The table below collects the elastic constant C33, elastic constant C44, volume per atom and bulk modulus of 20 crystals that contain gallium, all of which were calculated with MACE-MPA-0 in MACE.

```
crystal             C33 (GPa)  C44 (GPa)  volume per atom (Å³)  bulk modulus (GPa)
GaCuO2 (P3m1)           39.26       8.70                12.665                  39
MgAlGaSe4 (R3m)         72.15      10.40                24.591                  39
NbGaP (P-62m)          187.62      21.72                15.661                 153
GaIn3As2N2 (P3m1)      134.76      26.81                20.808                  75
MgGa2P2 (R-3m)         134.53      26.89                19.789                  71
Al2Ga6As7N (P3m1)      138.87      28.41                22.090                  73
BaGaGeH (P3m1)          53.51      32.17                21.640                  40
AlGa3Au4O8 (P-3m1)     376.74      33.43                12.334                 141
GaIn4As4P (I-4m2)       75.37      34.38                27.899                  57
Ga3AsP2 (P3m1)         146.19      37.26                21.761                  78
GaBAsN (P3m1)          200.17      39.76                13.237                  94
Sc3ZnGaCdO8 (R3m)      246.20      47.71                12.458                 149
Ga2AsP (P-4m2)         117.66      51.81                22.203                  76
AlGaIn6N8 (P3m1)       240.66      56.02                14.716                 129
HfGa2Co2 (I4/mmm)      219.98      56.78                14.667                 156
Al2GaPt2 (P3m1)        259.55      62.53                16.307                 154
GaRu3 (P6_3/mmc)       421.46      66.94                14.099                 248
ScGaO3 (R3c)           237.47      70.53                10.955                 169
Zn2Al3GaO8 (R-3m)      353.37      76.59                10.034                 184
Al2GaInO6 (P-3m1)      318.41     118.56                10.533                 188
```

Taken as a group, the 6 crystals that contain arsenic show a mean bulk modulus of 76 GPa, compared with 133 GPa for the others. On the whole, crystals with a higher elastic constant C33 also tend to have a higher bulk modulus, although the tendency is not without exceptions. The comparison between AlGa3Au4O8 and ScGaO3 does not fit this picture. The elastic constant C33 of AlGa3Au4O8 is 376.74 GPa, higher than the 237.47 GPa of ScGaO3, but the bulk modulus of AlGa3Au4O8 is lower, at 141 GPa compared with 169 GPa.